### Table of lattice parameter c, density of states near the Fermi level, volume per atom and net spin moment per atom for crystals of the CdI2 type

The table holds calculated lattice parameter c, density of states near the Fermi level, volume per atom and net spin moment per atom for 6 crystals of the CdI2 type. The method was PBE+D3(BJ), and the program was GPAW 26.7.0.

```
crystal  c (Å)  DOS within 0.2 eV of the Fermi level (states/eV per atom)  volume per atom (Å³)  net moment per atom (μB)
CoO2     4.340                                                       0.82                 9.929                       0.3
VO2      4.546                                                       0.56                10.879                       0.3
RuS2     4.891                                                       1.19                16.100                       0.1
FeSe2    5.306                                                       1.00                17.835                       0.5
CuCl2    5.542                                                       1.17                19.622                       0.3
VTe2     6.332                                                       0.67                23.298                       0.2
```

Here the lattice parameter c and the volume per atom give the same order, without exception. Of all the crystals, VTe2 has the largest lattice parameter c. It is 6.332 Å. At the other end stands CoO2, with 4.340 Å.